Below are 7 crystals that contain beryllium with their electronic permittivity, basal-plane lattice thermal conductivity at 300 K, c-axis thermal expansion coefficient at 300 K and entropy at 298 K. All values were calculated in VASP at the PBEsol level.

```
crystal,structure,electronic relative permittivity,basal-plane lattice thermal conductivity at 300 K (W/(m K)),c-axis thermal expansion coefficient at 300 K (×10⁻⁶/K),entropy at 298 K (J/(K·mol of atoms))
BeTe,wurtzite,7.494,69.5,7.17,26.50
BeCdSeS,P3m1,6.243,14.0,-1.63,31.09
Zn2BeS3,P3m1,5.811,24.4,5.50,24.85
ZnBeS2,P-4m2,5.737,33.3,6.73,22.25
MgBeSe2,P3m1,5.529,16.7,0.31,28.42
BeS,wurtzite,5.407,153.8,5.35,15.23
BeSO4,I-4,2.416,15.2,-4.78,13.28
```

BeTe has the highest electronic permittivity, at 7.494. BeSO4 has the lowest, at 2.416. In crystals whose electronic permittivity is higher, the entropy at 298 K is mostly higher. Compare Zn2BeS3 with MgBeSe2: Zn2BeS3 has the higher electronic permittivity (5.811 against 5.529) but the lower entropy at 298 K (24.85 J/(K·mol of atoms) against 28.42 J/(K·mol of atoms)).